The table lists 6 crystals of three elements together with their Poisson's ratio, Debye temperature, shear modulus and density. All values were calculated with PBEsol in the unnamed plane-wave code.

<table>
<tr><th>crystal</th><th>structure</th><th>Poisson's ratio</th><th>elastic Debye temperature (K)</th><th>shear modulus (GPa)</th><th>density (g/cm³)</th></tr>
<tr><td>TiCu4Pt</td><td>F-43m</td><td>0.323</td><td>382.2</td><td>77.87</td><td>11.02</td></tr>
<tr><td>AlFe2Si</td><td>Heusler</td><td>0.257</td><td>687.6</td><td>135.83</td><td>6.48</td></tr>
<tr><td>MgSnO3</td><td>R32</td><td>0.283</td><td>557.5</td><td>79.75</td><td>5.61</td></tr>
<tr><td>VSnO4</td><td>Pmn2_1</td><td>0.232</td><td>413.8</td><td>44.30</td><td>5.33</td></tr>
<tr><td>GaIn4P5</td><td>R3m</td><td>0.286</td><td>311.6</td><td>34.54</td><td>4.67</td></tr>
<tr><td>Na5LiC6</td><td>Imm2</td><td>0.332</td><td>356.8</td><td>12.02</td><td>1.62</td></tr>
</table>

Sorting the rows by shear modulus reveals a pattern. Crystals whose shear modulus is higher tend to have a density that is higher, though not in every case. Not every pair fits. Compare AlFe2Si (shear modulus 135.83 GPa, density 6.48 g/cm³) with TiCu4Pt (shear modulus 77.87 GPa, density 11.02 g/cm³). The shear modulus is higher for AlFe2Si, and yet the density is lower. The density is highest for TiCu4Pt (11.02 g/cm³) and lowest for Na5LiC6 (1.62 g/cm³).